Calculated densities of crystals that contain carbon

The values below are calculated with LDA in GPAW and cover the densities of 7 crystals that contain carbon. Only the mean atomic mass derives from the formula itself, not from the calculations.

| crystal | density (g/cm³) | mean atomic mass (u) |
|---|---|---|
| Hf2CN (P4/mmm) | 13.73 | 95.75 |
| GeSn2C (R3m) | 6.33 | 80.52 |
| Ge7C (P-43m) | 5.61 | 65.05 |
| BaAl2C2 (P-3m1) | 4.84 | 43.06 |
| Si3GeC2 (P3m1) | 3.93 | 30.15 |
| MgScGaC2 (P-4m2) | 3.89 | 32.60 |
| TiSi7C8 (P3m1) | 3.37 | 21.28 |

The data show a broad trend in which the mean atomic mass is higher where the density is higher. Si3GeC2 departs from this trend: its density is higher than that of MgScGaC2 (3.93 g/cm³ against 3.89 g/cm³), yet its mean atomic mass is lower (30.15 u against 32.60 u). In units of u and Å³, the ratio of mean atomic mass to volume per atom, times 1.6605, gives the density in g/cm³. The highest density belongs to Hf2CN, with 13.73 g/cm³. At the other end, the density of TiSi7C8 is lowest, with 3.37 g/cm³.